Below are 14 point defects in crystals that contain molybdenum with their distance to the site's neighbours and change in volume per atom, each calculated with MACE-MPA-0 using MACE 0.3.16.

| crystal | crystal structure | defect | mean distance to neighbours (Å) | change in volume (%) |
|---|---|---|---|---|
| MgMoO4 | C2/m | W-doped, cell of 24 atoms | 1.82 | 0.18 |
| MoC | WC type | 12.5% Fe | 2.12 | −2.56 |
| MoN | P6_3mc | 4.17% Sn | 2.21 | 1.39 |
| TaMo2N3 | Pmm2 | 12.5% Nb | 2.23 | −0.03 |
| ZnMoO4 | P2/c | Hg-doped, cell of 24 atoms | 2.33 | 5.40 |
| Mo6SnS8 | R-3 | 6.25% Se | 2.51 | 0.72 |
| Ti3MoSi4 | Pmmm | Fe-doped, −1.5% biaxial strain in the (010) plane, cell of 32 atoms | 2.68 | −0.96 |
| MoSiGe | I4mm | Al-doped, cell of 27 atoms | 2.70 | 0.56 |
| Nb3Mo13 | Pm-3m | Re-doped, cell of 32 atoms | 2.74 | −0.16 |
| TiMo7 | Cmmm | Nb-doped, cell of 32 atoms | 2.75 | 0.42 |
| W2Mo | I4/mmm | Ta-doped, cell of 27 atoms | 2.77 | 0.53 |
| Mo3Si | Pm-3n | As-doped, cell of 32 atoms | 2.79 | 0.36 |
| Mo3Sb7 | Im-3m | Ge-doped, cell of 40 atoms | 2.87 | −0.58 |
| Ta3WMo2 | Amm2 | 25% Ag | 2.99 | 0.51 |

No crystal here exceeds Hg-doped ZnMoO4 in change in volume per atom (5.40 %), and none falls below MoC with 12.5% Fe (−2.56 %). No clear pattern connects the changes in volume per atom in this table with the distances to the site's neighbours.